# Calculated values for crystals of three elements: densities of states near the Fermi level

Collected below are the densities of states near the Fermi level of 8 crystals of three elements, obtained from WC calculations carried out with FLEUR MaX-R8.1. For the structures themselves, a prior relaxation with r2SCAN was used. Strictly speaking, the mean atomic mass is not an outcome of the calculations but a consequence of the composition given by the formula.

```
crystal            mean atomic mass (u)  DOS within 0.2 eV of the Fermi level (states/eV per atom)
Nb3MoN4 (Pmm2)                       54                                                        0.3
Ni2IrSi6 (I4/mmm)                    53                                                        0.2
TiAlAu (P6_3/mmc)                    91                                                        0.9
V2InC (P6_3/mmc)                     57                                                        0.6
TaWO4 (Cmmm)                         71                                                        0.4
Co2WMo (Cmmm)                        99                                                        0.6
TaAl2Ru (I-4m2)                      84                                                        0.5
SrMg2Pb (P4/mmm)                     86                                                        0.5
```

No crystal in the table exceeds TiAlAu in density of states near the Fermi level (0.9 states/eV per atom), and none falls below Ni2IrSi6 (0.2 states/eV per atom). Broadly speaking, mean atomic mass and density of states near the Fermi level move together: the crystals whose mean atomic mass is higher mostly show a higher density of states near the Fermi level. The tendency is not without exceptions. Thus TaAl2Ru has a higher mean atomic mass than V2InC (84 u against 57 u), yet its density of states near the Fermi level is lower: 0.5 states/eV per atom compared with 0.6 states/eV per atom.